Minimum direct gap, bulk modulus, Young's modulus and Debye temperature of crystals of three elements

The table lists minimum direct gap, bulk modulus, Young's modulus and Debye temperature for 9 crystals of three elements. All values were calculated at the PBEsol level with VASP.

| crystal | minimum direct gap (eV) | bulk modulus (GPa) | Young's modulus (GPa) | elastic Debye temperature (K) |
|---|---|---|---|---|
| Si3SnO8 (Pmmm) | 3.0 | 259.52 | 386.6 | 875.3 |
| YGaO3 (R3c) | 3.9 | 145.90 | 178.1 | 497.7 |
| MgZn3O4 (Cm) | 1.2 | 138.91 | 113.1 | 424.2 |
| AlIn2P3 (Imm2) | 1.3 | 73.00 | 93.6 | 344.7 |
| LiAuO (Cmme) | 1.4 | 69.24 | 30.1 | 155.3 |
| Mg2HgS3 (P3m1) | 1.1 | 58.58 | 46.3 | 238.9 |
| Al4Sb3As (Cm) | 0.8 | 57.34 | 78.2 | 299.5 |
| Ba3PbS4 (Pm-3m) | 1.7 | 48.39 | 66.1 | 240.0 |
| RbTlBr4 (P2_1/c) | 1.1 | 14.28 | 13.4 | 104.6 |

The order of the crystals by Debye temperature matches their order by Young's modulus in every position. The largest value of Debye temperature belongs to Si3SnO8 (875.3 K), the smallest to RbTlBr4 (104.6 K).